Using tblite 0.8.0 at the GFN1-xTB level, we have calculated the change in volume per atom and distance to the site's neighbours of 8 tellurium-doped crystals that contain phosphorus. The results are collected in the table below.

```
crystal	crystal structure	defect	change in volume (%)	mean distance to neighbours (Å)
BP	wurtzite	Te-doped, cell of 36 atoms	2.7	2.21
Al5InP6	C222	Te-doped, cell of 24 atoms	3.4	2.73
Al5GaAs2P4	Cm	Te-doped, cell of 36 atoms	1.2	2.77
In4As3P	Pmm2	Te-doped, cell of 32 atoms	2.2	2.85
Al4SbAsP2	R3m	Te-doped, cell of 32 atoms	0.8	2.62
Al2In2AsP3	Pm	Te-doped, cell of 32 atoms	1.4	2.80
GaAlP2	R3m	Te-doped, +4.5% biaxial strain in the (0001) plane, cell of 28 atoms	1.5	2.67
Al2AsP	P3m1	Te-doped, cell of 36 atoms	3.0	2.64
```

The data provide no clear evidence of a correlation between the distance to the site's neighbours and the change in volume per atom. Comparing Te-doped Al4SbAsP2 with Te-doped Al2AsP, the distance to the site's neighbours is almost unchanged (2.62 Å and 2.64 Å), yet the change in volume per atom separates them clearly, with 0.8 % and 3.0 %. Values of the change in volume per atom range from 0.8 % for Te-doped Al4SbAsP2 to 3.4 % for Te-doped Al5InP6. Averaged over the 5 crystals that contain arsenic, the change in volume per atom is 1.7 %. For the other crystals the mean is 2.5 %.